Below are 10 crystals that contain carbon with their Young's modulus and elastic constant C12. Each value was computed in the unnamed code at the HSE06 level.

```
crystal    structure  Young's modulus (GPa)  C12 (GPa)
NbV3C4         Pm-3m                    602        146
Nb2VC3         P-3m1                    543        170
HfV3C4         Pm-3m                    532        138
V6CN2          P-31m                    391        194
Nb6CN2         P-31m                    347        192
YScCO         P6_3mc                    183         89
ZrTa2SiC4       P3m1                    167        147
Lu2C            R-3m                    125         45
Ca3MgC4N8       R-3m                     69         38
MgSn3C4N8       R-3m                     69         40
```

In most cases, where the elastic constant C12 is higher, the Young's modulus is higher. V6CN2 goes against this. Its elastic constant C12 is higher than that of NbV3C4 (194 GPa against 146 GPa). Yet its Young's modulus is lower (391 GPa against 602 GPa).

Nb6CN2 and HfV3C4 are another exception. Nb6CN2 has the higher elastic constant C12, 192 GPa against 138 GPa. Yet its Young's modulus is lower, 347 GPa against 532 GPa. The 3 crystals that contain niobium have a mean elastic constant C12 of 169 GPa. The rest average 99 GPa.